Using PBE within VASP 6.6.1, we calculated the volume per atom, density and band gap of 17 crystals that contain yttrium. The results are collected in the table.

| crystal | structure | volume per atom (Å³) | density (g/cm³) | band gap (eV) |
|---|---|---|---|---|
| YPt3 | Cu3Au type | 17.5 | 16.0 | 0.000 |
| LuYIr6C4 | P6/mmm | 13.1 | 15.5 | 0.000 |
| YRu3B2 | P6/mmm | 13.2 | 8.7 | 0.000 |
| YAuO2 | P6_3/mmc | 16.8 | 7.8 | 2.775 |
| Y3Ag3Si2Pb | P-6 | 21.7 | 7.3 | 0.000 |
| YFeCu | Imma | 16.5 | 7.0 | 0.000 |
| YAlIn2N4 | Cmmm | 12.3 | 6.8 | 0.317 |
| Y2BiSbO7 | Imma | 14.1 | 6.6 | 2.758 |
| YGa3N4 | C2/m | 11.4 | 6.4 | 0.931 |
| YTaGe2O8 | I-4m2 | 12.2 | 6.2 | 3.523 |
| Y2GaN3 | P-3m1 | 13.1 | 6.1 | 0.990 |
| LaY3N4 | Pm-3m | 15.8 | 6.1 | 0.000 |
| YSbTe4 | P-6m2 | 34.3 | 5.8 | 0.000 |
| Y4Sc2AlInN8 | Pm | 12.9 | 5.6 | 0.639 |
| YGaN2 | Pmc2_1 | 14.7 | 5.3 | 1.192 |
| YAlN2 | P4/mmm | 12.2 | 4.9 | 0.303 |
| LiY6Ag | P-6m2 | 28.7 | 4.7 | 0.000 |

Among the crystals considered, YPt3 has the highest density (16.0 g/cm³), while LiY6Ag has the lowest (4.7 g/cm³). No consistent trend connects the density with the band gap in the present data. YTaGe2O8 and LaY3N4 are almost identical in density, with 6.2 g/cm³ and 6.1 g/cm³, but differ markedly in band gap: 3.523 eV against 0.000 eV.

The band gaps reported here, being computed with PBE, are likely to be smaller than measured ones.